The table below lists 6 crystals of space group P3m1 that contain nitrogen together with their density, density of states near the Fermi level, formation energy and volume per atom, all of which were calculated with r2SCAN+SOC in the unnamed code.

| crystal | density (g/cm³) | DOS within 0.2 eV of the Fermi level (states/eV per atom) | formation energy (eV/atom) | volume per atom (Å³) |
|---|---|---|---|---|
| Ti3VAl2N2 | 4.535 | 0.525 | -1.19 | 12.656 |
| Ti3TaAl2N2 | 6.375 | 0.408 | -1.17 | 13.237 |
| Ti3NbAl2N2 | 4.964 | 0.443 | -1.19 | 13.317 |
| AlIn3PN3 | 5.639 | 0.074 | -0.26 | 16.360 |
| AlSb3PN3 | 4.609 | 0.127 | 0.18 | 20.951 |
| AlInSbN | 5.344 | 0.164 | -0.09 | 21.562 |

Crystals with a higher formation energy tend to have a larger volume per atom as well, although this is a tendency rather than a strict rule. Compare Ti3TaAl2N2 with Ti3NbAl2N2: Ti3TaAl2N2 has the higher formation energy, -1.17 eV/atom against -1.19 eV/atom, while its volume per atom of 13.237 Å³ is smaller than the 13.317 Å³ of Ti3NbAl2N2.

Whether all of these crystals can be made is not something calculations of this kind can show, and a number of them exist only on paper.